**Calculated transverse speed of sound and elastic constant C11 for crystals of space group F-43m**

For 14 crystals of space group F-43m, the transverse speed of sound and elastic constant C11 were calculated with PBEsol using GPAW, and the table gives the results.

```json
[
  {"crystal": "TiTaIrMo", "transverse speed of sound (km/s)": 3.0, "C11 (GPa)": 465.07},
  {"crystal": "TiIrWMo", "transverse speed of sound (km/s)": 2.9, "C11 (GPa)": 438.46},
  {"crystal": "TiAlIrRu", "transverse speed of sound (km/s)": 3.6, "C11 (GPa)": 438.40},
  {"crystal": "Si7GeC8", "transverse speed of sound (km/s)": 7.1, "C11 (GPa)": 380.59},
  {"crystal": "Si7SnC8", "transverse speed of sound (km/s)": 6.5, "C11 (GPa)": 355.94},
  {"crystal": "ZrTiIrMo", "transverse speed of sound (km/s)": 2.8, "C11 (GPa)": 353.46},
  {"crystal": "Si7PbC8", "transverse speed of sound (km/s)": 5.7, "C11 (GPa)": 344.88},
  {"crystal": "BeFeNiSi", "transverse speed of sound (km/s)": 4.2, "C11 (GPa)": 340.08},
  {"crystal": "Fe2CoGe", "transverse speed of sound (km/s)": 3.1, "C11 (GPa)": 285.08},
  {"crystal": "AlNiRhRu", "transverse speed of sound (km/s)": 3.1, "C11 (GPa)": 268.60},
  {"crystal": "TiCO4", "transverse speed of sound (km/s)": 4.1, "C11 (GPa)": 169.71},
  {"crystal": "LuYAgOs", "transverse speed of sound (km/s)": 2.0, "C11 (GPa)": 164.24},
  {"crystal": "TiSiO4", "transverse speed of sound (km/s)": 3.7, "C11 (GPa)": 138.42},
  {"crystal": "Li2AlPd", "transverse speed of sound (km/s)": 2.8, "C11 (GPa)": 96.47}
]
```

The transverse speed of sound does not follow the elastic constant C11 in any clear way here. Split by whether they contain carbon, the crystals differ in mean transverse speed of sound: 5.8 km/s for those 4, 3.1 km/s for the others.